Below are the maximum zone-centre phonon frequency without LO shift, transverse speed of sound, shear modulus and density of 7 crystals that contain nickel. All values come from PET-OMat-S calculations run in UPET.

| crystal | structure | max. phonon at Γ, no LO shift (cm⁻¹) | transverse speed of sound (km/s) | shear modulus (GPa) | density (g/cm³) |
|---|---|---|---|---|---|
| MnFe2Co2Ni7 | Pmmm | 280 | 3.21 | 89.47 | 8.7 |
| Ni3PdSi4 | Pm | 404 | 3.11 | 60.70 | 6.4 |
| FeCo3Ni | Cm | 266 | 2.95 | 76.41 | 8.8 |
| Ni3Pd | Pmmn | 259 | 2.45 | 58.54 | 9.8 |
| In3CoNi2 | Cmmm | 244 | 2.39 | 46.96 | 8.2 |
| NiAg3 | P-6m2 | 214 | 1.84 | 33.35 | 9.9 |
| Li4NiHg2Sn | R3m | 361 | 1.61 | 19.51 | 7.5 |

For density, the range runs from 6.4 g/cm³ for Ni3PdSi4 up to 9.9 g/cm³ for NiAg3. As a rule, a higher maximum zone-centre phonon frequency without LO shift goes along with a lower density in this table. For FeCo3Ni and In3CoNi2, things go the other way: FeCo3Ni leads in maximum zone-centre phonon frequency without LO shift with 266 cm⁻¹ against 244 cm⁻¹, but its density is higher, at 8.8 g/cm³ compared with 8.2 g/cm³.